### Table of crystals that contain gallium with volume per atom, effective hole mass and effective electron mass

The table holds 11 crystals that contain gallium. It lists their volume per atom, effective hole mass and effective electron mass. VASP 6.6.1 was used to compute these with PBE. Mean atomic mass is taken from the formula. It is not part of the computed results.

| crystal | volume per atom (Å³) | hole mass (mₑ) | electron mass (mₑ) | mean atomic mass (u) |
|---|---|---|---|---|
| SrYGaO4 (I4mm) | 12.9 | 1.6 | 0.60 | 44 |
| LuYGa2O6 (P4/mmm) | 11.2 | 0.8 | 0.51 | 50 |
| YGaPbO4 (I4mm) | 13.7 | 0.5 | 0.37 | 61 |
| Al4GaInB2P8 (Pm) | 18.9 | 0.3 | 0.36 | 35 |
| MgAlGaO4 (R3m) | 10.6 | 1.0 | 0.30 | 26 |
| Al3GaIn2N6 (P3m1) | 12.6 | 0.7 | 0.18 | 39 |
| AlGaAsP (R3m) | 22.2 | 0.2 | 0.11 | 51 |
| Ga7AsP6 (Imm2) | 21.2 | 0.2 | 0.09 | 53 |
| Al2GaAs3 (I-4m2) | 23.6 | 0.2 | 0.08 | 58 |
| Ga3In2P5 (Imm2) | 23.0 | 0.2 | 0.07 | 59 |
| Ga3In2N5 (C2) | 13.3 | 0.2 | 0.06 | 51 |

Of all crystals here, Al2GaAs3 has the largest volume per atom. Its value is 23.6 Å³. The smallest volume per atom is that of MgAlGaO4, at 10.6 Å³. Crystals with a larger volume per atom mostly have a smaller effective hole mass. This is a tendency, not a strict rule. An exception: SrYGaO4 has a volume per atom of 12.9 Å³, above the 11.2 Å³ of LuYGa2O6. Its effective hole mass, 1.6 mₑ, is larger than the 0.8 mₑ of LuYGa2O6. The 3 crystals that contain arsenic have a mean volume per atom of 22.3 Å³. The remaining crystals average 14.5 Å³.